Here are 9 point defects in crystals that contain iridium. For each one the table gives the density of states near the Fermi level and distance to the site's neighbours. These are calculated values, from HSE06 runs in the unnamed plane-wave code.

| crystal | crystal structure | defect | DOS within 0.4 eV of the Fermi level (states/eV per atom) | mean distance to neighbours (Å) |
|---|---|---|---|---|
| V3Ir | Pm-3n | 12.5% Pt | 0.46 | 2.663 |
| Ba2IrO4 | I4/mmm | Fe-doped, cell of 35 atoms | 0.12 | 2.039 |
| IrO2 | rutile | 12.5% Se | 0.33 | 1.979 |
| IrSn2 | fluorite | 12.5% Ge | 0.38 | 2.646 |
| BaIn9Ir2 | P6/mmm | Sn-doped, cell of 24 atoms | 0.21 | 3.179 |
| Ir3W | P6_3/mmc | Co-doped, cell of 24 atoms | 0.45 | 2.688 |
| LaGa2PtIr | Cmme | Ge-doped, cell of 30 atoms | 0.42 | 2.465 |
| Al3Ir | P6_3/mmc | 5.56% Pt | 0.18 | 2.690 |
| Ir5Sn7 | I4mm | In-doped, cell of 36 atoms | 0.30 | 2.778 |

Of all the crystals here, Sn-doped BaIn9Ir2 has the largest distance to the site's neighbours: 3.179 Å. At the other end sits IrO2 with 12.5% Se, with 1.979 Å. Sorting by density of states near the Fermi level does not sort by distance to the site's neighbours. In this set they seem unrelated.